### Density of states near the Fermi level and net spin moment per atom, crystals that contain nickel

The table below holds density of states near the Fermi level and net spin moment per atom for 9 crystals that contain nickel. All values were calculated with r2SCAN+rVV10 using VASP. Geometry from a prior relaxation with PBEsol.

| crystal | structure | DOS within 0.2 eV of the Fermi level (states/eV per atom) | net moment per atom (μB) |
|---|---|---|---|
| YNi5 | P6/mmm | 0.72 | 0.296 |
| Co3Ni2 | C2/m | 0.76 | 1.362 |
| CoNi2Cu | R3m | 0.91 | 0.769 |
| CoNi2Pt2 | Imm2 | 0.93 | 0.844 |
| LaNi5 | P6/mmm | 0.69 | 0.276 |
| ScNi5 | P6/mmm | 0.73 | 0.308 |
| Al4CoNiPt2 | I4mm | 0.35 | 0.118 |
| Co3NiSiPb | P3m1 | 0.68 | 0.613 |
| Co5Ni4Pt | P3m1 | 0.89 | 1.247 |

- Of all entries, Co3Ni2 has the largest net spin moment per atom and Al4CoNiPt2 the smallest (1.362 μB and 0.118 μB).
- Crystals with a higher density of states near the Fermi level mostly have a larger net spin moment per atom as well.
- Exception: YNi5 has the higher density of states near the Fermi level (0.72 states/eV per atom vs 0.68 states/eV per atom for Co3NiSiPb), but its net spin moment per atom is smaller (0.296 μB vs 0.613 μB).
- Another exception: the density of states near the Fermi level of CoNi2Cu is higher than that of Co3Ni2 (0.91 states/eV per atom vs. 0.76 states/eV per atom), yet the net spin moment per atom of CoNi2Cu is smaller (0.769 μB vs. 1.362 μB).
- Replacing one element down its group lowers the net spin moment per atom each time: ScNi5 0.308 μB, YNi5 0.296 μB, LaNi5 0.276 μB.
- Averaged over the 6 crystals that contain cobalt, the net spin moment per atom is 0.826 μB. Over the rest it is 0.293 μB.